# Calculated values of effective electron mass, minimum direct gap and volume per atom for crystals that contain selenium

Listed below are 7 crystals that contain selenium. For each, the effective electron mass, minimum direct gap and volume per atom were obtained by calculation with PBE+D3(BJ) in the unnamed plane-wave code.

| crystal | structure | electron mass (mₑ) | minimum direct gap (eV) | volume per atom (Å³) |
|---|---|---|---|---|
| InSe | R3m | 0.1 | 0.30 | 29.3 |
| Ga3In3Te4Se2 | Cm | 0.2 | 0.40 | 31.0 |
| WSe3 | P4/ncc | 0.3 | 0.41 | 27.9 |
| In8Se5S3 | Pm | 0.1 | 0.52 | 28.4 |
| Hf2SeS3 | P3m1 | 0.5 | 1.34 | 22.3 |
| Mo3TeSeS4 | Cm | 0.6 | 1.34 | 18.9 |
| WSe2 | P6_3/mmc | 0.4 | 1.57 | 19.8 |

With respect to the volume per atom, the extremes are Ga3In3Te4Se2 at 31.0 Å³ and Mo3TeSeS4 at 18.9 Å³. A larger minimum direct gap goes, as a rule, with a smaller volume per atom. A counterexample is provided by Ga3In3Te4Se2 and InSe. The minimum direct gap is 0.40 eV for Ga3In3Te4Se2 and 0.30 eV for InSe, so that of Ga3In3Te4Se2 is larger. The volume per atom is 31.0 Å³ for Ga3In3Te4Se2 and 29.3 Å³ for InSe, so that of Ga3In3Te4Se2 is larger. Of the crystals listed, 3 contain indium. Their mean volume per atom is 29.6 Å³, while that of the others is 22.2 Å³.